The volume per atom, minimum direct gap and lattice parameter c listed here for 6 crystals of space group C222 that contain silicon are calculated values (PBE, the unnamed code). The mean atomic mass is taken from the formula, not computed.

```
crystal    volume per atom (Å³)  minimum direct gap (eV)  mean atomic mass (u)   c (Å)
Cr2MoSi6                  12.50                    0.429                    41  6.4417
Si2SnO6                   16.53                    3.201                    30  5.9078
ZrHfSi2O8                 11.62                    3.618                    38  5.3069
Si2GeO6                   14.89                    4.518                    25  5.6970
HfSi2O6                   17.26                    5.180                    37  6.0197
Si2CO6                    11.80                    6.038                    18  5.2789
```

A higher mean atomic mass generally goes with a larger lattice parameter c here, though not in every case. An exception: ZrHfSi2O8 has a higher mean atomic mass than Si2SnO6 (38 u against 30 u), yet its lattice parameter c is smaller (5.3069 Å against 5.9078 Å).